Using UPET with PET-OMat-S, I obtained change in volume per atom and distance to the site's neighbours for 12 point defects in crystals that contain cadmium. These are listed in the table.

| crystal | crystal structure | defect | change in volume (%) | mean distance to neighbours (Å) |
|---|---|---|---|---|
| CdHgS2 | R3m | Li-doped, cell of 28 atoms | −1.730 | 2.453 |
| HgCdTe2 | P-4m2 | Au-doped, cell of 32 atoms | −1.123 | 2.758 |
| Zn2BeCd3S6 | P3m1 | Ag-doped, cell of 36 atoms | −0.478 | 2.500 |
| Cd3SeS2 | Cm | 25% Bi | 2.604 | 2.835 |
| CdHgTeS | Pmm2 | 25% Au, +2% biaxial strain in the (001) plane | −1.756 | 2.651 |
| Cd3TeS2 | P3m1 | As-doped, −3% biaxial strain in the (0001) plane, cell of 24 atoms | −0.717 | 2.600 |
| CdS | R3m | 14.3% N | −4.809 | 2.376 |
| Cd2Ni3Sn2 | C2/m | 10% In | −0.004 | 2.690 |
| Be4CdAu3 | R3 | 12.5% Zn | 3.907 | 2.859 |
| CdZnS2 | Cmc2_1 | 12.5% Sb, −2% biaxial strain in the (10-10) plane | −0.260 | 2.619 |
| ZnCd3Se4 | P-43m | S-doped, cell of 32 atoms | −0.862 | 2.543 |
| ZnCd3Se2S2 | R3m | 25% Cl | 3.370 | 2.827 |

The largest change in volume per atom in the table belongs to Be4CdAu3 with 12.5% Zn (3.907 %), the smallest to CdS with 14.3% N (−4.809 %). As a rule, the change in volume per atom is larger where the distance to the site's neighbours is larger, though not in every case. CdHgTeS with 25% Au and Ag-doped Zn2BeCd3S6 are an exception. CdHgTeS with 25% Au has the larger distance to the site's neighbours (2.651 Å against 2.500 Å). Yet its change in volume per atom is smaller, at −1.756 % against −0.478 %. Averaged over the 3 crystals that contain selenium, the change in volume per atom is 1.704 %, against −0.774 % for the remaining ones.